Calculated Fermi velocity and net spin moment per atom for crystals with the Heusler structure

For 13 crystals with the Heusler structure, Fermi velocity and net spin moment per atom were calculated with r2SCAN in GPAW 26.7.0. The table sums up what came out. We did not relax the structures in this step. That had already been done with PBEsol. The average atomic mass needs no calculation of this kind, since the formula fixes it.

```
crystal	mean Fermi velocity (×10⁵ m/s)	mean atomic mass (u)	net moment per atom (μB)
Fe2ReSi	3.16	81.50	0.7
AgPd2Ru	3.01	105.44	0.8
NbMn2Al	2.61	57.44	0.9
MnAlCo2	1.81	49.95	1.0
FeOs2Sn	4.40	138.75	1.1
MnGaPt2	7.67	128.71	1.1
FeRu2Sn	4.35	94.17	1.1
MnGaNi2	4.28	60.51	1.2
MnFe2Ge	2.70	59.81	1.4
FeCo2Ge	9.74	61.59	1.5
FeCoPt2	4.50	126.23	1.5
MnAlFe2	1.86	48.40	1.5
FeCoNi2	3.88	58.04	1.6
```

FeCo2Ge comes out on top for Fermi velocity with 9.74 ×10⁵ m/s, while MnAlCo2 sits at the bottom with 1.81 ×10⁵ m/s. In most cases a higher mean atomic mass goes along with a higher Fermi velocity.

Compare AgPd2Ru with MnGaNi2: AgPd2Ru has the higher mean atomic mass, 105.44 u against 60.51 u, and still its Fermi velocity is lower, 3.01 ×10⁵ m/s against 4.28 ×10⁵ m/s. Crystals that contain aluminium (3 of them) average 2.09 ×10⁵ m/s in Fermi velocity, compared with 4.77 ×10⁵ m/s for the remainder. The mean atomic mass hardly differs between MnGaNi2 (60.51 u) and FeCo2Ge (61.59 u), while the Fermi velocity clearly does (4.28 ×10⁵ m/s and 9.74 ×10⁵ m/s).